### Crystals of space group Pm-3m and their calculated volume per atom, degree of spin polarisation near the Fermi level and density of states near the Fermi level

For 16 crystals of space group Pm-3m, the table gives the volume per atom, degree of spin polarisation near the Fermi level and density of states near the Fermi level. These are calculated values, obtained with PBE in the unnamed code. The mean atomic mass is fixed by the composition, so it is given here without any calculation.

| crystal | volume per atom (Å³) | mean atomic mass (u) | degree of spin polarisation (%) | DOS within 0.2 eV of the Fermi level (states/eV per atom) |
|---|---|---|---|---|
| V3InN4 | 10.09 | 40.46 | 65 | 0.767 |
| LiNi3C | 10.59 | 39.01 | 23 | 0.851 |
| GaFe3C | 10.63 | 49.85 | 54 | 0.826 |
| Mn3GaN | 10.71 | 49.71 | 30 | 0.702 |
| Mn3GaC | 11.03 | 49.31 | 40 | 0.761 |
| Co3HgC | 11.40 | 77.88 | 53 | 1.069 |
| CaNi3C | 12.38 | 45.63 | 17 | 0.981 |
| Eu3CoO4 | 14.81 | 72.35 | 83 | 1.319 |
| Eu3CdO4 | 16.00 | 79.04 | 93 | 0.958 |
| Mn4P | 16.02 | 50.15 | 6 | 0.845 |
| SrEu3O4 | 16.55 | 75.94 | 85 | 0.564 |
| Pr3GaC | 24.42 | 100.89 | 84 | 3.915 |
| Pr3ZnC | 24.72 | 100.02 | 75 | 4.118 |
| Pr3AlC | 24.78 | 92.34 | 83 | 4.045 |
| Pr3InC | 25.69 | 109.91 | 85 | 3.952 |
| Pr3CdC | 25.74 | 109.43 | 76 | 4.119 |

On the whole, the mean atomic mass is higher where the density of states near the Fermi level is higher, although this is a tendency and not a strict rule. LiNi3C and SrEu3O4 go against the tendency. Although the density of states near the Fermi level of LiNi3C is higher (0.851 states/eV per atom versus 0.564 states/eV per atom), its mean atomic mass is lower than that of SrEu3O4 (39.01 u versus 75.94 u). The density of states near the Fermi level ranges from 0.564 states/eV per atom for SrEu3O4 up to 4.119 states/eV per atom for Pr3CdC. Consider the series Pr3AlC 4.045 states/eV per atom, Pr3GaC 3.915 states/eV per atom, Pr3InC 3.952 states/eV per atom. One element moves down its group, yet the density of states near the Fermi level does not change in a single direction. The 5 crystals that contain praseodymium have a mean density of states near the Fermi level of 4.030 states/eV per atom, the others one of 0.877 states/eV per atom.